## Table: density of states near the Fermi level, maximum shift of a host atom and defect formation energy of titanium vacancies

Calculated values of density of states near the Fermi level, maximum shift of a host atom and defect formation energy for 14 titanium vacancies are given below. All runs used PBE+D3(BJ) in VASP 6.6.1.

<table>
<tr><th>crystal</th><th>crystal structure</th><th>defect</th><th>DOS within 0.4 eV of the Fermi level (states/eV per atom)</th><th>max. shift of a host atom (Å)</th><th>defect formation energy (eV)</th></tr>
<tr><td>TiTeSe</td><td>P-3m1</td><td>Ti vacancy, +1% biaxial strain in the (0001) plane, cell of 23 atoms</td><td>0.621</td><td>0.19</td><td>3.6</td></tr>
<tr><td>TiSnTe2S2</td><td>P3m1</td><td>Ti vacancy, cell of 23 atoms</td><td>0.471</td><td>0.28</td><td>3.9</td></tr>
<tr><td>TiSnTeS3</td><td>P3m1</td><td>Ti vacancy, cell of 23 atoms</td><td>0.188</td><td>0.34</td><td>4.1</td></tr>
<tr><td>LiTi3Se6</td><td>P-3m1</td><td>Ti vacancy (site 1 of 2), cell of 29 atoms</td><td>0.444</td><td>0.17</td><td>4.6</td></tr>
<tr><td>TiSnSeS3</td><td>Pm</td><td>Ti vacancy, cell of 23 atoms</td><td>0.273</td><td>0.75</td><td>4.6</td></tr>
<tr><td>TiPt2Se6</td><td>P-3m1</td><td>Ti vacancy, cell of 35 atoms</td><td>0.298</td><td>0.14</td><td>4.8</td></tr>
<tr><td>TiSnSe4</td><td>P-3m1</td><td>Ti vacancy, cell of 23 atoms</td><td>0.318</td><td>0.65</td><td>5.0</td></tr>
<tr><td>HfTiSe4</td><td>P-3m1</td><td>Ti vacancy, cell of 23 atoms</td><td>0.402</td><td>0.09</td><td>5.8</td></tr>
<tr><td>Ti3TaSe8</td><td>P-3m1</td><td>Ti vacancy (site 2 of 2), cell of 35 atoms</td><td>0.506</td><td>0.10</td><td>5.9</td></tr>
<tr><td>TiVS4</td><td>P-3m1</td><td>Ti vacancy, −2.4% biaxial strain in the (0001) plane, cell of 23 atoms</td><td>0.623</td><td>0.05</td><td>6.9</td></tr>
<tr><td>TiS2</td><td>P-3m1</td><td>Ti vacancy, cell of 26 atoms</td><td>0.365</td><td>0.06</td><td>7.3</td></tr>
<tr><td>TiSeS</td><td>P-3m1</td><td>Ti vacancy (next to 6 S), cell of 23 atoms</td><td>0.461</td><td>0.07</td><td>7.3</td></tr>
<tr><td>TiTaSnS6</td><td>P3m1</td><td>Ti vacancy, cell of 35 atoms</td><td>0.394</td><td>0.11</td><td>7.5</td></tr>
<tr><td>LiTi3S6</td><td>P-3m1</td><td>Ti vacancy (site 1 of 2), cell of 29 atoms</td><td>0.564</td><td>0.06</td><td>7.7</td></tr>
</table>

In most cases, a crystal with a larger maximum shift of a host atom showed a lower defect formation energy. The Ti vacancy in TiSnSeS3 and the Ti vacancy in TiTeSe were one exception. Although the Ti vacancy in TiSnSeS3 had the larger maximum shift of a host atom (0.75 Å, against 0.19 Å for the Ti vacancy in TiTeSe), its defect formation energy of 4.6 eV was higher than the 3.6 eV of the Ti vacancy in TiTeSe. The 5 crystals that contain tin had a mean maximum shift of a host atom of 0.43 Å. The others had a mean of 0.10 Å. Of the crystals in the table, the Ti vacancy in TiSnSeS3 had the largest maximum shift of a host atom (0.75 Å) and the Ti vacancy in TiVS4 the smallest maximum shift of a host atom (0.05 Å).

Each defect was neutral, and its energy referred to exchange of atoms with the pure elements.